## Point defects in crystals that contain tantalum, computed maximum shift of a host atom and outward shift of the neighbours

Calculated values of maximum shift of a host atom and outward shift of the neighbours for 8 point defects in crystals that contain tantalum follow. Method: CHGNet 0.3.0. Program: the chgnet package.

```
crystal    crystal structure                                             defect  max. shift of a host atom (Å)  mean outward shift of neighbours (Å)
La2TaNbO8                 P2          O vacancy (site 4 of 4), cell of 23 atoms                           0.31                                   0.3
Li2TaNbO6                 R3                Li-on-Nb antisite, cell of 40 atoms                           0.41                                   0.2
ScTaSi2O8              I-4m2                       Ta vacancy, cell of 47 atoms                           0.27                                   0.2
Ta2VO6              P4_2/mnm                        V vacancy, cell of 35 atoms                           0.13                                   0.1
Ta2Nb3N5               P-6m2                       Ta vacancy, cell of 39 atoms                           0.11                                   0.0
TaNbCo4                F-43m                Co-on-Ta antisite, cell of 24 atoms                           0.21                                   0.0
Lu2TaNbO8                 P2  Nb-on-Lu antisite (site 2 of 2), cell of 24 atoms                           0.10                                  -0.1
TaMoSe2S2                  –                Ta vacancy, sheet, cell of 35 atoms                           0.18                                  -0.1
```

The Nb-on-Lu antisite in Lu2TaNbO8 sits at the bottom in maximum shift of a host atom with 0.10 Å. The Li-on-Nb antisite in Li2TaNbO6 sits at the top with 0.41 Å. A larger outward shift of the neighbours mostly goes with a larger maximum shift of a host atom in this table. Compare the Ta vacancy in Ta2Nb3N5 and the Ta vacancy in TaMoSe2S2: outward shift of the neighbours 0.0 Å against -0.1 Å, maximum shift of a host atom 0.11 Å against 0.18 Å. Despite the larger outward shift of the neighbours, the Ta vacancy in Ta2Nb3N5 has the smaller maximum shift of a host atom.